The table below lists the electron affinity, minimum direct gap and ionisation energy of 10 films with (100) faces that contain fluorine, calculated with HSE06@PBE in GPAW. Before these calculations, all structures were relaxed with PBE.

```
crystal          crystal structure                     film  electron affinity (eV)  minimum direct gap (eV)  ionisation energy (eV)
MgF2(100)                   rutile                   11.7 Å                   2.751                     8.73                    11.4
BaClF(100)                  P4/nmm                    8.9 Å                   1.044                     6.38                     7.4
KAlF4(100)                   I-4m2                    7.3 Å                   2.350                     8.58                    10.9
Mg2ClF3(100)                     –   9 Å, Cl at the surface                   3.540                     4.69                     8.2
Mg2Zn2ClF7(100)                  –  13 Å, Cl at the surface                   5.079                     2.82                     7.9
Cd2SnF6(100)                I4/mmm                    4.0 Å                   3.847                     3.99                     6.9
Al4N3F3(100)                    C2                   16.4 Å                   2.807                     2.96                     5.7
Mg2HF3(100)                      –    9 Å, H at the surface                   1.747                     6.40                     7.4
BaSrF4(100)                 Pmn2_1                    4.0 Å                   1.174                     8.38                     9.6
LiAgF2(100)                 Pmn2_1                    9.4 Å                   4.703                     3.28                     7.5
```

A larger minimum direct gap mostly went together with a smaller electron affinity. Against the tendency, MgF2(100) shows a larger minimum direct gap than BaClF(100) (8.73 eV vs. 6.38 eV), while its electron affinity is larger (2.751 eV vs. 1.044 eV). Comparing Cd2SnF6(100) with Al4N3F3(100) gave one more exception. For Cd2SnF6(100), the minimum direct gap was larger (3.99 eV as opposed to 2.96 eV), whereas the electron affinity was larger (3.847 eV as opposed to 2.807 eV). The electron affinity ranged from 1.044 eV for BaClF(100) to 5.079 eV for Mg2Zn2ClF7(100).